The table lists 16 crystals of space group R3m with their elastic constant C11 and longitudinal speed of sound, all calculated with PBEsol in the unnamed plane-wave code.

| crystal | C11 (GPa) | longitudinal speed of sound (km/s) |
|---|---|---|
| ZrTi2NbN4 | 503.9 | 8.778 |
| ZrAlCN | 452.1 | 8.083 |
| AlGa3InN5 | 318.0 | 7.108 |
| ZrSn2N4 | 314.8 | 6.579 |
| ZnGeN2 | 289.8 | 6.700 |
| Zr2CoAuSn2 | 213.8 | 4.884 |
| Si3Ge11 | 150.9 | 5.507 |
| Ga5Sb3P2 | 113.3 | 4.603 |
| Zn3Hg2SeS4 | 94.6 | 4.025 |
| SnTe | 86.8 | 3.659 |
| CuGeAsTe | 86.1 | 3.923 |
| Cd3HgSe3S | 79.5 | 3.492 |
| Zn5Hg2Te6S | 75.7 | 3.428 |
| GaHgSbTe | 73.8 | 3.273 |
| Hg5Te2Se3 | 69.7 | 2.853 |
| Tl3BiSe3 | 38.5 | 2.004 |

The longitudinal speed of sound ranges from 2.004 km/s for Tl3BiSe3 up to 8.778 km/s for ZrTi2NbN4. In most cases a crystal whose elastic constant C11 is higher than another's also has a longitudinal speed of sound that is higher. One case against the tendency: ZrSn2N4 has an elastic constant C11 of 314.8 GPa and ZnGeN2 one of 289.8 GPa, but the longitudinal speed of sound of ZrSn2N4 (6.579 km/s) is lower than that of ZnGeN2 (6.700 km/s). Split by whether they contain nitrogen, the crystals give mean longitudinal speeds of sound of 7.450 km/s (the 5 that do) and 3.786 km/s (the rest).